**Table of density of states near the Fermi level and formation energy for crystals of space group P4/mmm**

The table below gives the density of states near the Fermi level and formation energy of 12 crystals of space group P4/mmm, as calculated with PBEsol in Quantum ESPRESSO.

| crystal | DOS within 0.2 eV of the Fermi level (states/eV per atom) | formation energy (eV/atom) |
|---|---|---|
| CrFe3 | 1.010 | 0.06 |
| NbAlMo2 | 0.850 | −0.05 |
| Co5Si3Ge2 | 0.648 | −0.33 |
| ZnSnS2 | 0.224 | −0.40 |
| TiGa | 0.699 | −0.53 |
| KRu2BiO6 | 0.525 | −1.15 |
| HfTaCN | 0.313 | −1.27 |
| TaPb2BiO6 | 0.190 | −1.52 |
| ReTcO6 | 0.253 | −1.61 |
| Ba2NbPbO6 | 0.083 | −2.42 |
| Sr2VFeO6 | 0.262 | −2.53 |
| BaSrNb2O6 | 0.252 | −2.95 |

As a rule, the formation energy and the density of states near the Fermi level rise together in this table, although individual crystals may depart from this. An exception is found in ZnSnS2 and HfTaCN. The formation energy of ZnSnS2 is higher (−0.40 eV/atom against −1.27 eV/atom), but its density of states near the Fermi level, at 0.224 states/eV per atom, is lower than that of HfTaCN, at 0.313 states/eV per atom. Of the crystals listed, 6 contain oxygen. Their mean formation energy is −2.03 eV/atom, compared with −0.42 eV/atom for the others.